### Worked example: density and volume per atom of crystals of space group R-3m

Here we look at 13 crystals of space group R-3m. Their density and volume per atom were calculated with SevenNet-0, using SevenNet, and are collected in the table.

| crystal | density (g/cm³) | volume per atom (Å³) |
|---|---|---|
| K4ZnAs2 | 2.30 | 38.35 |
| Si3Sn | 3.60 | 23.44 |
| Cs2IF | 4.06 | 42.13 |
| SiGe3 | 4.49 | 22.74 |
| CsBiF4 | 5.70 | 20.30 |
| Sn2TeS | 5.75 | 28.65 |
| ZrTiN2 | 6.32 | 10.97 |
| Zr2CN | 6.79 | 12.74 |
| AgBiS2 | 6.99 | 22.62 |
| CsAuF2 | 7.31 | 20.90 |
| Pb2NCl | 8.24 | 23.37 |
| Ni3Pb2S2 | 8.52 | 18.23 |
| MnCo | 9.11 | 10.38 |

Of the crystals in the table, Cs2IF has the largest volume per atom, 42.13 Å³, and MnCo the smallest, 10.38 Å³. If we order the crystals by volume per atom, the density mostly falls along the list. Check Pb2NCl and CsBiF4 for yourself. Pb2NCl has the larger volume per atom (23.37 Å³, against 20.30 Å³ for CsBiF4), yet its density (8.24 g/cm³) is higher than that of CsBiF4 (5.70 g/cm³). For Pb2NCl, the larger volume per atom would by itself lower the density. Its atoms, however, are heavier on average than those of CsBiF4 (116 u against 70 u), and this is why Pb2NCl ends up the denser of the two. The 3 crystals that contain nitrogen have a mean volume per atom of 15.69 Å³. The others have a mean of 24.77 Å³. Si3Sn and Pb2NCl have nearly the same volume per atom (23.44 Å³ and 23.37 Å³), but clearly different densities (3.60 g/cm³ and 8.24 g/cm³).